The net spin moment per atom and density of crystals of space group I-42m that contain sulfur

We calculated the net spin moment per atom and density of 9 crystals of space group I-42m that contain sulfur using PBEsol as implemented in GPAW 26.7.0. The table below collects the values.

| crystal | net moment per atom (μB) | density (g/cm³) |
|---|---|---|
| MnCu2PbS4 | 0.38 | 5.331 |
| Li2CoSnS4 | 0.00 | 3.254 |
| Li2MnSnS4 | 0.62 | 3.067 |
| FeCu2GeS4 | 0.48 | 4.430 |
| MnIn2AgS4 | 0.52 | 4.606 |
| Na2MnGeS4 | 0.00 | 3.178 |
| MnAu2SnS4 | 0.57 | 6.460 |
| FeAg2SnS4 | 0.50 | 4.904 |
| MnAg2SnS4 | 0.62 | 4.759 |

The density ranged from 3.067 g/cm³ for Li2MnSnS4 to 6.460 g/cm³ for MnAu2SnS4. Knowing the net spin moment per atom of a crystal here said little about its density.